**A table of ionisation energy and band gap for films with (110) faces**

Collected here are the ionisation energy and band gap of 8 films with (110) faces, as obtained from PBE+rVV10L calculations in VASP. Structural relaxation had already been done with PBE, and the calculations use those structures.

\begin{tabular}{lrrrr}
\hline
crystal & crystal structure & film & ionisation energy (eV) & band gap (eV) \\
\hline
NaLiCl2(110) & – & 8 Å, Li at the surface & 6.88 & 4.456 \\
KNaCl2(110) & – & 8 Å, K at the surface & 5.60 & 4.268 \\
NaCl(110) & rock salt & 6.0 Å & 6.09 & 3.932 \\
CsI(110) & CsCl type & 6.6 Å & 5.03 & 3.335 \\
K2IBr(110) & P4/mmm & 8.9 Å & 5.21 & 3.156 \\
NaLaO2(110) & I4\_1/amd & 10.2 Å & 3.59 & 1.796 \\
GaSb(110) & zinc blende & 13.2 Å & 4.49 & 0.357 \\
BAs(110) & zinc blende & 20.4 Å & 5.10 & 0.279 \\
\hline
\end{tabular}

NaLiCl2(110) has the largest band gap in the table, 4.456 eV, and BAs(110) the smallest band gap, 0.279 eV. A tendency can be seen for the ionisation energy to be higher in crystals whose band gap is larger. Against this trend, NaLaO2(110) has a larger band gap than BAs(110) (1.796 eV and 0.279 eV), but an ionisation energy that is lower, 3.59 eV as opposed to 5.10 eV. Averaged over the 3 crystals that contain chlorine, the band gap is 4.219 eV. For the remaining crystals the mean is 1.785 eV.